For each of 9 crystals of the Cu3Au type, the file records the lattice parameter a and density as calculated with PET-OMAD-S using UPET.

```
crystal  a (Å)  density (g/cm³)
La3Sn     4.94             7.37
Ti3Al     4.01             4.40
Ti3In     4.11             6.17
Ti3Ga     3.97             5.66
Au3Pb     4.28            16.90
LiLa3     4.98             5.71
Ti3Sn     4.11             6.27
CaSn3     4.69             6.40
TaRu3     3.85            14.07
```

The largest lattice parameter a in the table belongs to LiLa3 (4.98 Å), and the smallest to TaRu3 (3.85 Å). Within this table, density and lattice parameter a show no clear relationship. The series Ti3Al 4.01 Å, Ti3Ga 3.97 Å, Ti3In 4.11 Å replaces one element by the next member of its group each time, yet the lattice parameter a shows no steady trend.